Static permittivity, electronic permittivity and elastic constant C13 of crystals that contain oxygen

The table below lists the static permittivity, electronic permittivity and elastic constant C13 of 11 crystals that contain oxygen, all calculated with PBE in Quantum ESPRESSO.

<table>
<tr><th>crystal</th><th>static relative permittivity</th><th>electronic relative permittivity</th><th>C13 (GPa)</th></tr>
<tr><td>SiO2 (P3_221)</td><td>5</td><td>2.43</td><td>8.31</td></tr>
<tr><td>MgO (wurtzite)</td><td>6</td><td>3.03</td><td>86.39</td></tr>
<tr><td>Al2O3 (R-3c)</td><td>11</td><td>3.29</td><td>110.81</td></tr>
<tr><td>AlGaIn2O6 (P-6m2)</td><td>12</td><td>4.28</td><td>122.77</td></tr>
<tr><td>GeO2 (rutile)</td><td>16</td><td>4.64</td><td>151.83</td></tr>
<tr><td>ZrO2 (I4_1/amd)</td><td>17</td><td>4.43</td><td>134.30</td></tr>
<tr><td>ScInO3 (P6_3/mmc)</td><td>17</td><td>4.66</td><td>84.33</td></tr>
<tr><td>Y2O3 (P-3m1)</td><td>22</td><td>4.41</td><td>93.05</td></tr>
<tr><td>LaLuO3 (P3m1)</td><td>23</td><td>4.53</td><td>75.23</td></tr>
<tr><td>LaAlO3 (R-3c)</td><td>29</td><td>4.69</td><td>88.04</td></tr>
<tr><td>LiNbO3 (R3c)</td><td>37</td><td>5.26</td><td>60.27</td></tr>
</table>

There is no clear pattern linking the static permittivity to the elastic constant C13 in these data.